### Crystals of space group P4/mmm, calculated Debye temperature, elastic constant C33 and maximum zone-centre phonon frequency without LO shift

The table lists the Debye temperature, elastic constant C33 and maximum zone-centre phonon frequency without LO shift of 11 crystals of space group P4/mmm, calculated with MACE-MPA-0 in MACE 0.3.16.

| crystal | elastic Debye temperature (K) | C33 (GPa) | max. phonon at Γ, no LO shift (cm⁻¹) |
|---|---|---|---|
| FeNiPd2 | 391.3 | 208.91 | 216.2 |
| NbAl5Rh4 | 479.7 | 262.88 | 362.0 |
| MgGa6Pd | 139.0 | 100.52 | 233.1 |
| Fe2Ni3Pt | 388.4 | 282.64 | 242.5 |
| NaGa6Pd | 206.5 | 89.87 | 207.6 |
| TiNi2W | 358.9 | 272.28 | 186.8 |
| Na2NbSbO6 | 658.9 | 383.23 | 826.6 |
| TiVB2 | 830.0 | 539.69 | 661.9 |
| TaVC2 | 653.8 | 691.00 | 570.1 |
| NbAlC2 | 627.6 | 374.45 | 396.4 |
| CaMgTi2P4 | 481.9 | 178.10 | 422.0 |

Of all entries, TiVB2 has the highest Debye temperature, at 830.0 K, and MgGa6Pd the lowest, at 139.0 K. Debye temperature and maximum zone-centre phonon frequency without LO shift tend to rise together in this table. Compare TiNi2W with MgGa6Pd: Debye temperature 358.9 K against 139.0 K, maximum zone-centre phonon frequency without LO shift 186.8 cm⁻¹ against 233.1 cm⁻¹. The Debye temperature of TiNi2W is higher, yet its maximum zone-centre phonon frequency without LO shift is lower.